For 12 crystals of three elements, the volume per atom, density and formation energy were calculated with PBEsol using VASP 6.6.1, and the results are given in the following table. The mean atomic mass was determined from the chemical formula and not from the calculations.

```json
[
  {"crystal": "Ta4NbP5", "structure": "P-6m2", "volume per atom (Å³)": 15.51, "mean atomic mass (u)": 97.16, "density (g/cm³)": 10.40, "formation energy (eV/atom)": -1.028},
  {"crystal": "AlNi4Si", "structure": "P-6m2", "volume per atom (Å³)": 10.92, "mean atomic mass (u)": 48.31, "density (g/cm³)": 7.35, "formation energy (eV/atom)": -0.546},
  {"crystal": "HgGeSb2", "structure": "R3m", "volume per atom (Å³)": 31.63, "mean atomic mass (u)": 129.19, "density (g/cm³)": 6.78, "formation energy (eV/atom)": 0.160},
  {"crystal": "PdPtTe2", "structure": "P2_1/m", "volume per atom (Å³)": 22.24, "mean atomic mass (u)": 139.18, "density (g/cm³)": 10.39, "formation energy (eV/atom)": -0.321},
  {"crystal": "Hf3SnO8", "structure": "Cmmm", "volume per atom (Å³)": 10.66, "mean atomic mass (u)": 65.18, "density (g/cm³)": 10.15, "formation energy (eV/atom)": -3.088},
  {"crystal": "Sr2SnO4", "structure": "Cmce", "volume per atom (Å³)": 14.83, "mean atomic mass (u)": 51.14, "density (g/cm³)": 5.72, "formation energy (eV/atom)": -2.507},
  {"crystal": "CoPt3Si8", "structure": "Pmmm", "volume per atom (Å³)": 14.98, "mean atomic mass (u)": 72.40, "density (g/cm³)": 8.02, "formation energy (eV/atom)": -0.544},
  {"crystal": "MgPdF4", "structure": "Cmmm", "volume per atom (Å³)": 12.32, "mean atomic mass (u)": 34.45, "density (g/cm³)": 4.64, "formation energy (eV/atom)": -2.197},
  {"crystal": "V5CrSi2", "structure": "P-4m2", "volume per atom (Å³)": 12.29, "mean atomic mass (u)": 45.36, "density (g/cm³)": 6.13, "formation energy (eV/atom)": -0.519},
  {"crystal": "Al2Cu2Pt", "structure": "R3m", "volume per atom (Å³)": 13.65, "mean atomic mass (u)": 75.23, "density (g/cm³)": 9.15, "formation energy (eV/atom)": -0.256},
  {"crystal": "Ta6PtRh", "structure": "P4/mmm", "volume per atom (Å³)": 16.83, "mean atomic mass (u)": 172.96, "density (g/cm³)": 17.06, "formation energy (eV/atom)": -0.167},
  {"crystal": "NbPt2Te6", "structure": "C2/m", "volume per atom (Å³)": 25.52, "mean atomic mass (u)": 138.74, "density (g/cm³)": 9.03, "formation energy (eV/atom)": -0.302}
]
```

On the whole, where the formation energy was higher, the volume per atom was larger too. One exception was AlNi4Si, whose formation energy of -0.546 eV/atom was higher than the -2.507 eV/atom of Sr2SnO4, while its volume per atom, 10.92 Å³, was smaller than that of Sr2SnO4, 14.83 Å³. No crystal in the table exceeded HgGeSb2 in formation energy (0.160 eV/atom), and none fell below Hf3SnO8 (-3.088 eV/atom). A mean formation energy of -0.318 eV/atom was found for the 5 crystals that contain platinum, against -1.389 eV/atom for the rest.